The density and volume per atom shown here for 8 crystals of three elements were not measured but calculated, with PBEsol as implemented in VASP 6.6.1. Unlike the other columns, the mean atomic mass was derived from the formula of each crystal rather than calculated.

| crystal | density (g/cm³) | mean atomic mass (u) | volume per atom (Å³) |
|---|---|---|---|
| Fe2Ni2Pt (I4mm) | 11.922 | 84.83 | 11.815 |
| CuBTe2 (I-42d) | 6.464 | 82.39 | 21.166 |
| Nb5CrGa2 (P-4m2) | 8.496 | 82.00 | 16.026 |
| AlCu3Ag4 (Pmm2) | 9.278 | 81.14 | 14.521 |
| Zr2HfS6 (I4/mmm) | 5.207 | 61.48 | 19.607 |
| Hf3SiO8 (P-43m) | 9.361 | 57.63 | 10.222 |
| Zn3Cd2O5 (Cm) | 6.208 | 50.10 | 13.399 |
| K7LiS4 (P-43m) | 1.825 | 34.07 | 31.003 |

In most cases, a larger volume per atom was accompanied by a lower density. An exception to this tendency was Nb5CrGa2: its volume per atom was larger than that of Zn3Cd2O5 (16.026 Å³ against 13.399 Å³), yet its density was higher (8.496 g/cm³ against 6.208 g/cm³).

Although Nb5CrGa2 had the larger volume per atom, it was the denser of the two because its atoms were heavier on average, with a mean atomic mass of 82.00 u against 50.10 u for Zn3Cd2O5. The density ranged from 1.825 g/cm³ for K7LiS4 to 11.922 g/cm³ for Fe2Ni2Pt.